The following table holds calculated values. It gives the formation energy and Debye temperature for 13 crystals that contain oxygen. The calculations used MACE-MPA-0 in MACE 0.3.16.

```
crystal      structure  formation energy (eV/atom)  elastic Debye temperature (K)
GaInAu2O4         C2/m                      -1.172                         279.64
MgZn4S3O2         Imm2                      -1.234                         368.68
SrRu2PbO6         Amm2                      -1.486                         365.16
CdSnO3             R32                      -1.548                         368.10
TiRu3O8           C2/m                      -1.606                         491.63
ZrHfCO             R3m                      -1.864                         464.84
Zn2SiSnO6          R-3                      -1.883                         369.36
Ba4Se3O          Pm-3m                      -2.001                         230.24
NbGeO4            Cmmm                      -2.161                         600.90
BaCaSn2O6       P4/mmm                      -2.281                         499.71
Na2TiO3           Immm                      -2.424                         689.30
ScTiInSiO7          P1                      -2.916                         509.05
La4Al3GaO12        R-3                      -3.305                         568.39
```

No crystal in the table has a formation energy above that of GaInAu2O4, which is -1.172 eV/atom. None has a formation energy below that of La4Al3GaO12, which is -3.305 eV/atom. Crystals with a higher formation energy mostly have a lower Debye temperature. Compare MgZn4S3O2 with Ba4Se3O. The formation energy is higher for MgZn4S3O2 (-1.234 eV/atom against -2.001 eV/atom). The Debye temperature is higher for MgZn4S3O2 (368.68 K against 230.24 K). This runs against the tendency.